### Computed density, formation energy and mean nearest-neighbour distance of crystals of space group R-3m that contain nitrogen

We calculated the density, formation energy and mean nearest-neighbour distance of 11 crystals of space group R-3m that contain nitrogen with PET-OMat-S. The runs were done in UPET 0.3.1. The table below collects the results. The mean atomic mass column requires no calculation. The formula alone determines it.

\begin{tabular}{lrrrr}
\hline
crystal & density (g/cm³) & mean atomic mass (u) & formation energy (eV/atom) & mean nearest-neighbour distance (Å) \\
\hline
Zr2Ta3N5 & 11.68 & 79.53 & -1.2767 & 2.227 \\
TaV3N4 & 8.67 & 48.73 & -1.0032 & 2.089 \\
Zr2Nb3N5 & 7.70 & 53.12 & -1.2853 & 2.249 \\
ZnSnN2 & 7.58 & 53.03 & 0.2541 & 2.250 \\
ScGaN2 & 5.55 & 35.67 & -0.9704 & 2.190 \\
Sc3Ga2N5 & 5.27 & 34.43 & -1.1697 & 2.203 \\
MgZrN2 & 5.13 & 35.89 & -1.4384 & 2.248 \\
Ti4C3N & 4.99 & 30.19 & -1.1258 & 2.146 \\
CdCN2 & 4.61 & 38.11 & -0.0049 & 1.529 \\
CaSnN2 & 3.93 & 46.70 & 0.0415 & 2.055 \\
CaLiMg3B3N6 & 2.58 & 16.89 & -0.9303 & 1.690 \\
\hline
\end{tabular}

- At 11.68 g/cm³, Zr2Ta3N5 shows the highest density of the set. CaLiMg3B3N6 shows the lowest, with 2.58 g/cm³.
- We observe a positive trend between the mean atomic mass and the density. Exceptions may occur.
- CaSnN2 and Sc3Ga2N5 run against this trend. CaSnN2 has the higher mean atomic mass (46.70 u against 34.43 u). Yet its density is lower (3.93 g/cm³ against 5.27 g/cm³).
- CaSnN2 is less dense than Sc3Ga2N5 despite its heavier atoms. The reason is the volume per atom, which is 19.71 Å³ for CaSnN2 and 10.84 Å³ for Sc3Ga2N5. Since density is the mean atomic mass divided by this volume, the extra room outweighs the extra mass.
- We separate the 3 crystals that contain zirconium from the rest. Their mean density is 8.17 g/cm³, against 5.40 g/cm³ for the others.